The table below lists the electron mean free path at 300 K, electron–phonon coupling constant, product of resistivity and mean free path and mean nearest-neighbour distance of 10 crystals of space group Cmcm. All values were calculated with r2SCAN in the unnamed code.

\begin{tabular}{lrrrr}
\hline
crystal & electron mean free path at 300 K (nm) & electron–phonon coupling λ & resistivity × mean free path (×10⁻¹⁶ Ω m²) & mean nearest-neighbour distance (Å) \\
\hline
AlAg2 & 16.07 & 0.328 & 10.320 & 2.781 \\
Pt2W & 9.21 & 0.366 & 16.355 & 2.734 \\
TiAl2 & 4.89 & 0.467 & 13.473 & 2.732 \\
Rh2W & 4.75 & 0.447 & 9.485 & 2.677 \\
HfGe & 8.39 & 0.330 & 20.915 & 2.659 \\
TiGe & 6.16 & 0.324 & 21.605 & 2.560 \\
TaSi2 & 4.53 & 0.597 & 14.142 & 2.514 \\
NiCu2 & 41.28 & 0.068 & 10.645 & 2.468 \\
MoB & 6.45 & 0.582 & 7.160 & 2.081 \\
NiB & 12.09 & 0.229 & 10.812 & 1.934 \\
\hline
\end{tabular}

The longest electron mean free path at 300 K in the table belongs to NiCu2, at 41.28 nm. At the other end, TaSi2 has the shortest electron mean free path at 300 K, at 4.53 nm. There is a general tendency for a larger electron–phonon coupling constant to go with a shorter electron mean free path at 300 K. Do not expect it to hold for every pair. A case that breaks the pattern is Pt2W. Its electron–phonon coupling constant of 0.366 is larger than the 0.324 of TiGe, and yet its electron mean free path at 300 K, at 9.21 nm, is longer than the 6.16 nm of TiGe.